### Table of volume per atom, elastic constant C12 and Debye temperature for crystals of three elements

Below are 7 crystals of three elements with their volume per atom, elastic constant C12 and Debye temperature. All values were calculated with PET-MAD-S 1.6 using UPET 0.3.1.

```json
[
  {"crystal": "CaLaSn (P6_3/mmc)", "volume per atom (Å³)": 30.7, "C12 (GPa)": 30.70, "elastic Debye temperature (K)": 242.96},
  {"crystal": "LiZnP (half-Heusler)", "volume per atom (Å³)": 15.5, "C12 (GPa)": 34.56, "elastic Debye temperature (K)": 510.06},
  {"crystal": "LiLaGa3 (I-4m2)", "volume per atom (Å³)": 19.8, "C12 (GPa)": 44.38, "elastic Debye temperature (K)": 314.94},
  {"crystal": "Zn6AsP3 (R-3m)", "volume per atom (Å³)": 18.5, "C12 (GPa)": 54.97, "elastic Debye temperature (K)": 348.10},
  {"crystal": "Ta4MoC5 (R-3m)", "volume per atom (Å³)": 10.9, "C12 (GPa)": 150.41, "elastic Debye temperature (K)": 484.04},
  {"crystal": "W2Mo3N5 (P-6m2)", "volume per atom (Å³)": 10.1, "C12 (GPa)": 188.50, "elastic Debye temperature (K)": 468.43},
  {"crystal": "RuWN (P4/nmm)", "volume per atom (Å³)": 11.5, "C12 (GPa)": 238.07, "elastic Debye temperature (K)": 427.37}
]
```

Debye temperature ranges from 242.96 K for CaLaSn to 510.06 K for LiZnP. Where the Debye temperature is higher, the volume per atom is mostly smaller. LiZnP and W2Mo3N5 do not fit. The Debye temperature is higher for LiZnP (510.06 K against 468.43 K), while the volume per atom of LiZnP is larger (15.5 Å³ against 10.1 Å³).